Calculations with PBEsol in VASP 6.6.1 gave the entropy at 298 K and bulk modulus of the 11 crystals that contain phosphorus listed here. It was not shown by calculations of this kind that all of these crystals can be made, and some exist only on paper.

| crystal | entropy at 298 K (J/(K·mol of atoms)) | bulk modulus (GPa) |
|---|---|---|
| GaIn3P4 (P-43m) | 30.8 | 71 |
| GaBP2 (P3m1) | 18.8 | 112 |
| MgSiAsP (I2_12_12_1) | 26.4 | 69 |
| YScP2O8 (I-4m2) | 15.1 | 153 |
| Al3P2N (P3m1) | 19.7 | 102 |
| MoP (NiAs type) | 22.8 | 236 |
| ScGaAsP (R3m) | 32.1 | 66 |
| ZrCoP (half-Heusler) | 24.0 | 184 |
| SnP3 (R-3m) | 29.1 | 51 |
| K4Mg4Sb3P (I4mm) | 37.6 | 24 |
| In3P2N (P3m1) | 30.6 | 77 |

Bulk modulus and entropy at 298 K tended to move in opposite directions: where the bulk modulus was higher, the entropy at 298 K was mostly lower. GaIn3P4 and SnP3 did not follow this tendency. GaIn3P4 had the higher bulk modulus of the two (71 GPa against 51 GPa), but its entropy at 298 K of 30.8 J/(K·mol of atoms) was higher than the 29.1 J/(K·mol of atoms) of SnP3.